Here you will find 7 films that contain titanium, each with its electron affinity and band gap as calculated in VASP 6.6.1 at the r2SCAN level. The crystal structures were relaxed with PBEsol before these calculations.

```
crystal          crystal structure    film  electron affinity (eV)  band gap (eV)
TiTl2F6(11-20)               P-3m1  11.8 Å                   4.040          3.936
TiO2(001)                   P2_1/c   9.9 Å                   4.859          3.177
RbTiPBr2(11-20)              P-6m2   6.3 Å                   3.189          1.555
TiSnS4(110)                   Imma   5.0 Å                   5.224          1.010
TiInF4(110)                  P-43m   7.2 Å                   2.916          0.774
TiAlN2(11-20)                 P3m1   6.3 Å                   2.932          0.668
Cs2TiPCl(11-20)              P-6m2   6.4 Å                   2.441          0.498
```

Crystals with a larger electron affinity mostly have a larger band gap as well. It does not hold for TiSnS4(110) and TiTl2F6(11-20). Here the crystal with the larger electron affinity, TiSnS4(110) (5.224 eV against 4.040 eV), is also the one whose band gap is smaller (1.010 eV against 3.936 eV). Of all the crystals listed, TiSnS4(110) comes out with the largest electron affinity (5.224 eV), while Cs2TiPCl(11-20) has the smallest (2.441 eV).